The table below collects the longitudinal speed of sound, volume per atom and Young's modulus for 11 crystals of four elements, computed with SevenNet-0 in SevenNet 0.13.0. Keep in mind that the mean atomic mass is not an output of the calculations, because the formula fixes it.

| crystal | structure | longitudinal speed of sound (km/s) | volume per atom (Å³) | mean atomic mass (u) | Young's modulus (GPa) |
|---|---|---|---|---|---|
| Ba3Cd3SiGe2 | R32 | 3.4 | 31.4 | 102.5 | 39.89 |
| Ba2SiN2Cl2 | C2/m | 3.4 | 26.6 | 57.4 | 27.82 |
| ZnCd4HgS6 | Cm | 3.9 | 25.3 | 75.7 | 43.26 |
| Zn3CdSeS3 | R3m | 4.6 | 22.5 | 60.5 | 62.18 |
| Li4Ag4SO3 | Imm2 | 3.7 | 16.2 | 44.9 | 29.16 |
| PtIrWMo | Pmm2 | 4.7 | 15.4 | 166.8 | 196.54 |
| AlB4As4N | R3m | 6.6 | 13.4 | 38.4 | 151.43 |
| FeRuBi2O6 | R3 | 3.8 | 13.2 | 67.1 | 73.47 |
| TiSiPb2O6 | P4/mmm | 5.9 | 11.6 | 58.6 | 230.56 |
| MgZnGe4O10 | Amm2 | 7.0 | 11.1 | 33.8 | 170.06 |
| Si2GeSnO8 | P-1 | 8.5 | 9.5 | 31.3 | 327.46 |

If we look down the Young's modulus column, Si2GeSnO8 has the highest Young's modulus, 327.46 GPa, while Ba2SiN2Cl2 has the lowest Young's modulus, 27.82 GPa. Most of the time, the crystal with the higher longitudinal speed of sound is also the one with the higher Young's modulus. One exception is AlB4As4N against PtIrWMo: AlB4As4N has the higher longitudinal speed of sound (6.6 km/s against 4.7 km/s), yet its Young's modulus is lower, 151.43 GPa against 196.54 GPa.